The table below lists the mean nearest-neighbour distance, electron affinity and band gap of 10 films that contain sulfur, which we calculate with r2SCAN in VASP 6.6.1.

```
crystal         crystal structure    film  mean nearest-neighbour distance (Å)  electron affinity (eV)  band gap (eV)
Ag2SO4(010)                  Fddd   5.7 Å                                 1.73                   4.706          1.885
CuAgS(010)                   Cmcm  13.4 Å                                 2.28                   4.380          0.542
HgS(110)              zinc blende   8.3 Å                                 2.49                   4.782          1.000
CdS(110)              zinc blende   6.2 Å                                 2.49                   3.946          2.156
Cd2SeS(11-20)                P3m1   6.3 Å                                 2.53                   3.906          2.278
PbSnS2(010)                  Amm2  10.3 Å                                 2.59                   3.798          1.186
PbS(11-20)                 P6_3mc   4.1 Å                                 2.68                   2.913          2.117
NaYS2(11-20)                 R-3m   6.0 Å                                 2.68                   2.666          2.036
Pb4TeSeS2(100)               C2/m   7.0 Å                                 2.77                   4.688          0.665
BaNa2S2(11-20)              P-3m1   6.8 Å                                 2.82                   1.839          2.524
```

The mean nearest-neighbour distance ranges from 1.73 Å for Ag2SO4(010) to 2.82 Å for BaNa2S2(11-20). The electron affinity and the mean nearest-neighbour distance largely run against each other: a larger electron affinity usually comes with a smaller mean nearest-neighbour distance.

Compared with Cd2SeS(11-20), Pb4TeSeS2(100) has a larger electron affinity, 4.688 eV against 3.906 eV, but a mean nearest-neighbour distance that is larger, 2.77 Å against 2.53 Å. Ag2SO4(010) and Pb4TeSeS2(100) have nearly the same electron affinity, 4.706 eV and 4.688 eV, but their mean nearest-neighbour distance differs clearly: 1.73 Å against 2.77 Å.